Each row is one of 9 films that contain selenium. The columns give the ionisation energy, electron affinity and minimum direct gap. These are calculated values, obtained with HSE06@PBE in GPAW. Structure relaxation was done with PBE prior to the calculations listed here.

```
crystal           crystal structure                     film  ionisation energy (eV)  electron affinity (eV)  minimum direct gap (eV)
Zr2SeO3(010)                      –  10 Å, Se at the surface                   6.968                    3.94                     3.28
ZnIn2Se4(101)                 I-42m                    5.2 Å                   6.795                    4.64                     2.45
ZnCd2SeS2(11-20)               P3m1                    6.2 Å                   6.531                    3.87                     2.66
ZnSe(110)               zinc blende                   18.3 Å                   6.358                    3.92                     2.44
In2SeS(100)                  Pmn2_1                    4.1 Å                   6.092                    4.35                     1.84
HgSe(10-10)                  P3_221                    4.9 Å                   5.840                    4.24                     1.61
BiSb3Te5Se(010)                  Cm                    4.3 Å                   5.442                    3.31                     2.13
Pb3TeSeS(11-20)                P3m1                    8.9 Å                   5.162                    3.44                     1.80
Pb3SeS2(110)                 I4/mmm                    6.1 Å                   4.813                    2.87                     1.95
```

Sorting by electron affinity roughly sorts by ionisation energy too. Crystals with a larger electron affinity mostly have a higher ionisation energy. One exception is HgSe(10-10). It has a larger electron affinity than ZnCd2SeS2(11-20) (4.24 eV against 3.87 eV), but its ionisation energy is lower (5.840 eV against 6.531 eV). Likewise, In2SeS(100) has a larger electron affinity than Zr2SeO3(010), 4.35 eV against 3.94 eV, but a lower ionisation energy, 6.092 eV against 6.968 eV. Among these crystals, the electron affinity of ZnIn2Se4(101) is largest, at 4.64 eV. The electron affinity of Pb3SeS2(110) is smallest, at 2.87 eV.